Computed elastic constant C11, density and elastic constant C44 of crystals of three elements

Listed here are 15 crystals of three elements together with their elastic constant C11, density and elastic constant C44, each obtained from a SevenNet-0 calculation in SevenNet.

| crystal | C11 (GPa) | density (g/cm³) | C44 (GPa) |
|---|---|---|---|
| VMnSb2 (P-3m1) | 100.4 | 7.12 | 61.6 |
| Ni4RuSi10 (R-3m) | 173.6 | 4.98 | 16.9 |
| Al2TeS2 (I4_1md) | 45.9 | 3.08 | 16.3 |
| TiNb2C (R-3m) | 263.2 | 6.77 | 18.8 |
| EuNb2O6 (P4/mmm) | 346.9 | 5.61 | 15.9 |
| Fe2NiRu (P4/mmm) | 185.2 | 9.02 | 58.1 |
| Al2CuIr (P3m1) | 141.9 | 8.92 | 40.8 |
| Pd4Si3Ge (R3) | 123.3 | 8.08 | 12.4 |
| HfWN (P31m) | 353.2 | 15.12 | 69.5 |
| Al2CoPt (Heusler) | 130.5 | 9.81 | 55.7 |
| Fe8ReW3 (P3m1) | 397.9 | 13.62 | 54.6 |
| Ga5SbP4 (I-4m2) | 102.9 | 4.44 | 27.5 |
| Cs2IBr (P4/mmm) | 8.0 | 4.14 | 2.7 |
| Co2NiRu3 (P-3m1) | 325.3 | 10.97 | 34.5 |
| In2TeN (R-3m) | 58.0 | 7.21 | 11.8 |

The highest density in the set belongs to HfWN (15.12 g/cm³), and the lowest belongs to Al2TeS2 (3.08 g/cm³). Sorting the table by elastic constant C11 shows the density changing in the same direction in most cases, if not in all. Compare EuNb2O6 with Al2CoPt. The former has the higher elastic constant C11, 346.9 GPa against 130.5 GPa, but its density is lower, 5.61 g/cm³ against 9.81 g/cm³. The crystals EuNb2O6 and HfWN have nearly the same elastic constant C11, 346.9 GPa and 353.2 GPa, but their density differs clearly, at 5.61 g/cm³ and 15.12 g/cm³.